# Densities of states near the Fermi level of crystals of space group I4/mmm

The densities of states near the Fermi level of 13 crystals of space group I4/mmm were calculated with LDA, using FLEUR, and are collected in the table. The crystal structures had been relaxed beforehand with r2SCAN. The column for mean atomic mass is derived from the formula and does not depend on the calculations.

```
crystal      mean atomic mass (u)  DOS within 0.2 eV of the Fermi level (states/eV per atom)
AlAu2                         140                                                       0.23
InCuAu2                       143                                                       0.29
InSe                           97                                                       0.30
NbGe2                          79                                                       0.32
InAu2                         170                                                       0.33
Pt2Sn                         170                                                       0.35
Ti3CN2                         31                                                       0.36
InNi2Cu                        74                                                       0.36
SrPd2As2                       90                                                       0.40
TaPt2                         190                                                       0.42
Sc2Al4FeGe2                    44                                                       0.43
TaPd2                         131                                                       0.53
BaRh2As2                       99                                                       0.70
```

BaRh2As2 has the highest density of states near the Fermi level in the table (0.70 states/eV per atom), and AlAu2 the lowest density of states near the Fermi level (0.23 states/eV per atom). Sorting the crystals by mean atomic mass does not produce any clear ordering in density of states near the Fermi level.